## Crystals with the bcc structure: lattice parameter a and density

This table collects calculated values for 6 crystals with the bcc structure. The properties shown are lattice parameter a and density, and every value comes from B3LYP calculations in VASP.

| crystal | a (Å) | density (g/cm³) |
|---|---|---|
| Al | 3.27 | 2.6 |
| Zn | 3.20 | 6.6 |
| Sb | 3.83 | 7.2 |
| Bi | 4.01 | 10.8 |
| Hf | 3.55 | 13.2 |
| W | 3.19 | 18.8 |

Among these crystals, the density is highest for W, where it reaches 18.8 g/cm³. It is lowest for Al, at 2.6 g/cm³. If we compare the density with the lattice parameter a, no clear pattern appears. Knowing one of them here does not tell us much about the other.